Table of energy above the bulk and minimum direct gap for sheets that contain bromine

For 11 sheets that contain bromine, the table gives the energy above the bulk and minimum direct gap as calculated with r2SCAN+D3(BJ) in VASP.

\begin{tabular}{lrrr}
\hline
crystal & form & energy above the bulk (J/m²) & minimum direct gap (eV) \\
\hline
InBr3 & 3 layers & 0.18 & 3.34 \\
BiBr3 & 2 layers & 0.17 & 3.27 \\
ZrPbBr6 & 3 layers & 0.16 & 2.98 \\
SbBr3 & 4 layers & 0.16 & 2.94 \\
IrBr3 & 2 layers & 0.25 & 1.94 \\
CdGeBr6 & 3 layers & 0.20 & 1.82 \\
Nb2SeS3Br4 & single layer & 0.26 & 1.70 \\
Ag2IBr & 3 layers & 0.26 & 1.33 \\
WAsBr & single layer & 0.62 & 1.02 \\
Ti4BrN4Cl3 & 2 layers & 0.28 & 0.73 \\
La2GeBr2 & 2 layers & 0.21 & 0.70 \\
\hline
\end{tabular}

Crystals with a larger minimum direct gap mostly have a lower energy above the bulk. Compare InBr3 with SbBr3: InBr3 has the larger minimum direct gap, 3.34 eV against 2.94 eV, while its energy above the bulk of 0.18 J/m² is higher than the 0.16 J/m² of SbBr3.